Listed below are 9 crystals that contain silicon together with their minimum direct gaps, as obtained from calculations with LAK in VASP 6.6.1. All calculations used structures that had previously been relaxed with PBEsol. No calculation is involved in the mean atomic mass, which is fixed by the chemical formula.

```
crystal    structure  mean atomic mass (u)  minimum direct gap (eV)
SiO2        P6_3/mmc                    20                    5.576
SiO2          Pna2_1                    20                    6.057
Si7GeC8         P3m1                    23                    4.239
Si4GeC5          R3m                    25                    4.285
SiGeO4         P-6m2                    27                    4.681
SiGeO4         F-43m                    27                    4.939
Si7Sn          P-43m                    39                    0.749
HfSiSn2O8       P2/m                    48                    3.107
Si3Ge3PbC         Cm                    65                    0.476
```

Of all crystals listed, SiO2 (Pna2_1) shows the largest minimum direct gap (6.057 eV). At the other end of the range stands Si3Ge3PbC, with 0.476 eV. In general, the mean atomic mass is lower where the minimum direct gap is larger. Against this tendency, SiGeO4 (F-43m) has a larger minimum direct gap than Si7GeC8 (4.939 eV and 4.239 eV) but a higher mean atomic mass (27 u and 23 u). The 5 crystals that contain oxygen have a mean minimum direct gap of 4.872 eV, compared with 2.437 eV for the remaining ones.